Computed mean nearest-neighbour distance and net spin moment per atom for films that contain cobalt

Listed here are the mean nearest-neighbour distance and net spin moment per atom of 8 films that contain cobalt. Each value was computed with PBEsol in the unnamed plane-wave code.

| crystal | crystal structure | film | mean nearest-neighbour distance (Å) | net moment per atom (μB) |
|---|---|---|---|---|
| FeCo8(100) | I4/mmm | 11.1 Å | 2.384 | 1.758 |
| CoCu4(100) | C2/m | 10.9 Å | 2.458 | 0.292 |
| Ti2Co(110) | I4/mmm | 10.4 Å | 2.449 | 0.022 |
| FeCo2Ni4(11-20) | R-3m | 3.7 Å | 2.319 | 1.337 |
| MnCoP(010) | Pnma | 6.8 Å | 2.218 | 0.965 |
| CoNiPd(11-20) | P3m1 | 7.8 Å | 2.398 | 0.963 |
| AlCo3Cu5(100) | – | 8 Å, Co at the surface | 2.424 | 0.510 |
| TaAlCo2(110) | Heusler | 8.3 Å | 2.459 | 0.000 |

The net spin moment per atom and the mean nearest-neighbour distance tend to run opposite. A larger net spin moment per atom usually comes with a smaller mean nearest-neighbour distance. Compare FeCo8(100) and MnCoP(010). The net spin moment per atom is larger for FeCo8(100) (1.758 μB) than for MnCoP(010) (0.965 μB). The mean nearest-neighbour distance is larger for FeCo8(100) (2.384 Å) than for MnCoP(010) (2.218 Å). FeCo8(100) has the largest net spin moment per atom in the table, 1.758 μB. TaAlCo2(110) has the smallest net spin moment per atom, 0.000 μB.